## Band gaps of crystals that contain sodium

Using mBJ in VASP, we calculated the band gaps of 15 crystals that contain sodium, and the results are listed below. For the record, r2SCAN was used to relax the crystal structures before these values were calculated. Unlike the other columns, the mean atomic mass comes straight from the formula rather than from the calculations.

| crystal | structure | mean atomic mass (u) | band gap (eV) |
|---|---|---|---|
| NaLaSn2O6 | I-42m | 49.5 | 3.71 |
| NaNO3 | R-3c | 17.0 | 5.28 |
| BaNaTiNbO6 | F-43m | 39.7 | 2.61 |
| NaNbO3 | P4/mbm | 32.8 | 2.55 |
| NaHf2BiO6 | P4mm | 68.5 | 4.21 |
| NaLaTi2O6 | P4/mmm | 35.4 | 3.06 |
| Na2HgSe2 | I4/mmm | 80.9 | 2.23 |
| NaLaZrHfO6 | Cm | 52.8 | 4.45 |
| NaLi3Ta4O12 | R32 | 48.0 | 4.48 |
| NaTi2BiO6 | R3 | 42.4 | 3.26 |
| NaZn2AlTe4 | I-42m | 86.4 | 2.28 |
| Na4HgP2 | R-3m | 50.6 | 2.02 |
| NaY2FeO6 | R-3 | 35.3 | 1.78 |
| NaLiTa2O6 | R32 | 48.8 | 4.36 |
| NaLaZr2O6 | Imm2 | 44.0 | 4.39 |

No clear pattern connects mean atomic mass with band gap across the table.